# Computed elastic constant C11, Debye temperature, Young's modulus and minimum optical phonon frequency for a set of crystals of three elements

For 9 crystals of three elements, the elastic constant C11, Debye temperature, Young's modulus and minimum optical phonon frequency were calculated with PET-MAD-S 1.6 using UPET 0.3.1, and the results are collected in the table below.

```
crystal,structure,C11 (GPa),elastic Debye temperature (K),Young's modulus (GPa),min. optical phonon at Γ (cm⁻¹)
Sc4AlN5,I4/m,420.7,925.97,393,76.6
Si3Ge3N8,R3,458.3,806.01,339,177.2
YInN2,P4/nmm,287.3,532.60,257,95.9
NbWC,P4/nmm,412.2,464.48,343,107.0
MgCuP,P4/nmm,175.7,443.89,123,112.9
LaOs4Bi12,Im-3,169.8,204.57,108,-25.3
RbHgCl3,cubic perovskite,55.6,181.61,33,44.9
TaNbTe8,P422,70.8,173.72,47,61.6
Cd4HgTe5,P3m1,57.6,151.78,36,11.0
```

The minimum optical phonon frequency and the elastic constant C11 broadly move together: crystals with a higher minimum optical phonon frequency mostly show a higher elastic constant C11. Compare MgCuP with Sc4AlN5: the former has the higher minimum optical phonon frequency, at 112.9 cm⁻¹ against 76.6 cm⁻¹, but its elastic constant C11 of 175.7 GPa is lower than the 420.7 GPa of Sc4AlN5. Of the crystals listed, Si3Ge3N8 has the highest minimum optical phonon frequency (177.2 cm⁻¹) and LaOs4Bi12 the lowest (−25.3 cm⁻¹). For the 3 entries that contain nitrogen, the mean minimum optical phonon frequency comes to 116.6 cm⁻¹. For all other entries it is 52.0 cm⁻¹.

Should any phonon frequency in the table be negative, it is to be read as imaginary, and the structure is then not stable in this form.